**Density and mean nearest-neighbour distance of crystals of space group Imma**

Listed here are 15 crystals of space group Imma together with their density and mean nearest-neighbour distance. The values were computed with PBEsol in VASP.

```json
[
  {"crystal": "Al2CuS2O2", "density (g/cm³)": 3.93, "mean nearest-neighbour distance (Å)": 2.026},
  {"crystal": "WMoS3O", "density (g/cm³)": 6.75, "mean nearest-neighbour distance (Å)": 2.190},
  {"crystal": "AlCoCu", "density (g/cm³)": 6.78, "mean nearest-neighbour distance (Å)": 2.459},
  {"crystal": "CoCu2S4", "density (g/cm³)": 4.88, "mean nearest-neighbour distance (Å)": 2.234},
  {"crystal": "HfZnCd", "density (g/cm³)": 10.95, "mean nearest-neighbour distance (Å)": 2.800},
  {"crystal": "PdReS4", "density (g/cm³)": 6.09, "mean nearest-neighbour distance (Å)": 2.374},
  {"crystal": "MgAl2O4", "density (g/cm³)": 3.61, "mean nearest-neighbour distance (Å)": 1.847},
  {"crystal": "SrCaF4", "density (g/cm³)": 3.85, "mean nearest-neighbour distance (Å)": 2.383},
  {"crystal": "CaAlIn", "density (g/cm³)": 4.31, "mean nearest-neighbour distance (Å)": 3.038},
  {"crystal": "V2AlO4", "density (g/cm³)": 4.52, "mean nearest-neighbour distance (Å)": 1.939},
  {"crystal": "ZrCrAgS4", "density (g/cm³)": 4.58, "mean nearest-neighbour distance (Å)": 2.429},
  {"crystal": "Zr4SiC", "density (g/cm³)": 5.74, "mean nearest-neighbour distance (Å)": 2.343},
  {"crystal": "TiTaAl4", "density (g/cm³)": 5.94, "mean nearest-neighbour distance (Å)": 2.709},
  {"crystal": "Li2ZrTi", "density (g/cm³)": 3.25, "mean nearest-neighbour distance (Å)": 2.886},
  {"crystal": "ScAlGa", "density (g/cm³)": 4.55, "mean nearest-neighbour distance (Å)": 2.774}
]
```

A plot of the density against the mean nearest-neighbour distance for these crystals would show no clear trend. A nearly equal mean nearest-neighbour distance (2.800 Å for HfZnCd, 2.774 Å for ScAlGa) does not bring an equal density here: the values are 10.95 g/cm³ and 4.55 g/cm³. The highest density in the table is that of HfZnCd, at 10.95 g/cm³, and the lowest is that of Li2ZrTi, at 3.25 g/cm³.